## Table of shear modulus, formation energy, bulk modulus and volume per atom for crystals that contain germanium

Calculations with PBEsol in the unnamed plane-wave code gave the shear modulus, formation energy, bulk modulus and volume per atom listed here for 11 crystals that contain germanium.

```
crystal       structure  shear modulus (GPa)  formation energy (eV/atom)  bulk modulus (GPa)  volume per atom (Å³)
CuAg3Ge4P4S4        R3m                 26.0                      -0.133                75.9                  20.5
Ag2GeO3            Pmmn                 26.3                      -0.791               102.8                  13.5
GePb4Te5           R-3m                 29.9                      -0.305                46.7                  31.8
MgGeAsN            P3m1                 34.1                      -0.356                70.9                  17.9
TiVGe2             Imm2                 36.9                      -0.359               142.8                  14.9
Ge7C             Pmn2_1                 50.2                       0.329                79.2                  19.7
PdGe               Pnma                 51.5                      -0.511               145.2                  15.8
Zr2NiPtGe2        P-4m2                 73.9                      -0.921               154.2                  17.9
SiGe4Sn3C8         Fmm2                123.0                       0.483               167.6                  13.1
VWSi2Ge2         P4/mmm                154.2                      -0.313               186.9                  13.7
WMoSi2Ge2        P4/mmm                170.2                      -0.318               205.1                  14.1
```

At the top of the range in volume per atom stood GePb4Te5 with 31.8 Å³, and at the bottom SiGe4Sn3C8 with 13.1 Å³. Where the bulk modulus was higher, the volume per atom was usually smaller. A counterexample was Zr2NiPtGe2 compared with Ag2GeO3. Its bulk modulus of 154.2 GPa exceeded the 102.8 GPa of Ag2GeO3, but its volume per atom of 17.9 Å³ was larger than the 13.5 Å³ of Ag2GeO3. Averaged over the 3 crystals that contain silicon, the volume per atom was 13.6 Å³, compared with 19.0 Å³ for the others.